Results for crystals that contain indium: volume per atom and band gap

The following table covers 17 crystals that contain indium. It shows their calculated volume per atom and band gap, obtained with r2SCAN+D3(BJ)-ATM in the unnamed code. The mean atomic mass follows from the formula alone. No calculation of the crystal is needed for it.

```
crystal	volume per atom (Å³)	band gap (eV)	mean atomic mass (u)
Al2In2AsP3 (Fmm2)	23.3	1.678	56.4
LiIn3 (Cu3Au type)	22.4	0.000	87.8
In2SeS (P-3m1)	28.2	1.058	85.2
In4GeSb2Se (I-42m)	32.1	0.000	106.8
Ga3InTeSeS2 (P3m1)	25.8	1.020	74.3
In2SeS2 (P-3m1)	27.3	0.000	74.5
Al2InSb3 (Cm)	30.9	1.186	89.0
ScAlGaInO6 (Cm)	10.9	3.107	35.2
InS (P6_3mc)	26.6	1.262	73.4
In2Cu2SeS3 (C2)	21.7	0.323	66.5
Ga3InN4 (Pm)	12.3	1.393	47.5
GaIn3O6 (R3)	11.8	2.089	51.0
In6Sb2As3P (Cm)	24.8	0.000	99.0
AlInAsP (Pmm2)	23.9	1.486	61.9
GaInP2 (P-4m2)	22.7	1.423	61.6
InClO (Fddd)	15.9	0.279	55.4
ScAlIn2N4 (Pmmm)	11.3	1.530	44.7
```

The volume per atom is largest for In4GeSb2Se (32.1 Å³) and smallest for ScAlGaInO6 (10.9 Å³). For most crystals here, the mean atomic mass and the volume per atom change in the same direction. A higher mean atomic mass usually comes with a larger volume per atom. Not every pair fits. Compare LiIn3 (mean atomic mass 87.8 u, volume per atom 22.4 Å³) with InS (mean atomic mass 73.4 u, volume per atom 26.6 Å³). The mean atomic mass is higher for LiIn3, and yet the volume per atom is smaller. A useful pair is LiIn3 and Al2InSb3. Their mean atomic mass is almost equal (87.8 u and 89.0 u), but the volume per atom is 22.4 Å³ for LiIn3 and 30.9 Å³ for Al2InSb3. Averaged over the 3 crystals that contain oxygen, the volume per atom is 12.9 Å³. Averaged over all other crystals, it is 23.8 Å³.